## The net spin moment per atom and density of states near the Fermi level of crystals that contain iron

For 11 crystals that contain iron, the net spin moment per atom and density of states near the Fermi level were calculated with PBE, using FLEUR MaX-R8.1. The results are collected in the table that follows. The mean atomic mass in the table is not a result of the calculations. It follows directly from the chemical formula.

```
crystal,structure,net moment per atom (μB),mean atomic mass (u),DOS within 0.2 eV of the Fermi level (states/eV per atom)
Fe3Co,P4/mmm,2.311,56.62,0.552
Fe2NiPtB2,Fmm2,0.744,64.51,0.703
FeNi,P2/m,1.635,57.27,0.811
FeGe,P2_13,0.530,64.24,0.869
Fe2CoNi,P2/m,1.837,57.33,0.933
MnFeCoNi,Pmmm,2.158,57.10,0.933
Fe4Co3,R-3m,2.150,57.17,1.110
FeCoNiPb,F-43m,1.109,95.17,1.274
FeAuIr6,P4/mmm,0.370,175.77,1.296
FeNi3Pt,I4mm,0.979,85.40,1.305
FeNi5,P-3m1,0.954,58.22,1.367
```

The largest net spin moment per atom in the table belongs to Fe3Co (2.311 μB), the smallest to FeAuIr6 (0.370 μB). The table points to an inverse tendency: the mean atomic mass mostly declines as the net spin moment per atom grows.

One departure from the rule concerns FeCoNiPb and FeGe. Although FeCoNiPb has the larger net spin moment per atom (1.109 μB, compared with 0.530 μB), its mean atomic mass of 95.17 u is higher than the 64.24 u of FeGe. Averaged over the 5 crystals that contain cobalt, the net spin moment per atom is 1.913 μB. For the remainder, the average is 0.869 μB.